This table reports the Poisson's ratio, bulk modulus and transverse speed of sound of 20 crystals of space group P-6m2, calculated with PBEsol using the unnamed code.

| crystal | Poisson's ratio | bulk modulus (GPa) | transverse speed of sound (km/s) |
|---|---|---|---|
| TiMo3N4 | 0.233 | 353.7 | 5.230 |
| AlInP2 | 0.398 | 73.8 | 2.053 |
| K2ZnCdP2 | 0.229 | 36.2 | 2.639 |
| RuMoGe | 0.324 | 255.5 | 3.124 |
| WMo2C3 | 0.218 | 384.8 | 4.896 |
| RbGe2AsBr2 | 0.300 | 36.1 | 1.873 |
| Nb2AsP | 0.245 | 186.2 | 3.933 |
| Ti4AlSiN2 | 0.223 | 178.5 | 5.147 |
| Zr2HfNbN4 | 0.261 | 284.4 | 4.162 |
| TiTaN2 | 0.265 | 324.2 | 4.092 |
| NbAlMoC | 0.231 | 194.0 | 4.287 |
| VRuGe | 0.357 | 222.3 | 2.790 |
| Ta4NbP5 | 0.246 | 212.1 | 3.529 |
| LaLuO3 | 0.341 | 110.3 | 2.531 |
| Ta2Nb2VN5 | 0.218 | 346.0 | 4.702 |
| BaSrO2 | 0.300 | 82.5 | 2.543 |
| TiAl2Rh | 0.269 | 138.2 | 3.659 |
| TiNb2N3 | 0.237 | 314.5 | 5.199 |
| HfTiGe2 | 0.295 | 126.5 | 2.583 |
| YGaIn2O6 | 0.362 | 156.3 | 2.780 |

Moving to entries with a higher bulk modulus, one usually finds that the transverse speed of sound is higher as well. This does not hold for RuMoGe compared with Ti4AlSiN2. With a higher bulk modulus, 255.5 GPa versus 178.5 GPa, RuMoGe nonetheless has a lower transverse speed of sound, 3.124 km/s versus 5.147 km/s. Another exception concerns VRuGe and Nb2AsP: VRuGe has the higher bulk modulus of the two (222.3 GPa versus 186.2 GPa), yet its transverse speed of sound (2.790 km/s) is lower than that of Nb2AsP (3.933 km/s). Averaged over the 6 entries that contain nitrogen, the transverse speed of sound is 4.755 km/s, whereas the remaining crystals average 3.087 km/s.